### Computed values: work function, mean nearest-neighbour distance and surface energy of films with (010) faces

Here are 12 films with (010) faces. For each one the table gives the work function, mean nearest-neighbour distance and surface energy. These are calculated values, from LDA runs in SIESTA.

```
crystal        crystal structure    film  work function (eV)  mean nearest-neighbour distance (Å)  surface energy (J/m²)
NiPdSi2(010)              Pmn2_1  10.9 Å                 4.8                                2.316                   2.16
NiPtSi2(010)              Pmc2_1   5.9 Å                 4.8                                2.293                   2.59
Li2RuSb2(010)               Cmcm  14.0 Å                 3.9                                2.710                   0.25
Pd3Ir(010)                P2_1/m   3.9 Å                 5.4                                2.529                   2.59
Hf4ZnSn(010)                C2/m   7.3 Å                 3.5                                2.847                   2.21
TiNiGe2(010)              Pmn2_1  11.5 Å                 4.1                                2.445                   1.49
Ga(010)                     Cmce   7.6 Å                 4.5                                2.587                   1.06
VNi2(010)                   Immm   7.0 Å                 4.5                                2.423                   3.69
InSe(010)                   Pnnm  11.1 Å                 4.4                                2.736                   0.65
PdSi(010)                   Pnma   6.9 Å                 4.8                                2.367                   1.84
Cu2GeSe3(010)               Imm2  11.9 Å                 4.9                                2.343                   0.54
ZnNiS4(010)               P2_1/c  11.4 Å                 4.9                                2.176                   0.56
```

Of all the crystals here, VNi2(010) has the highest surface energy: 3.69 J/m². At the other end sits Li2RuSb2(010), with 0.25 J/m². Knowing the surface energy of a crystal here does not help to guess its work function.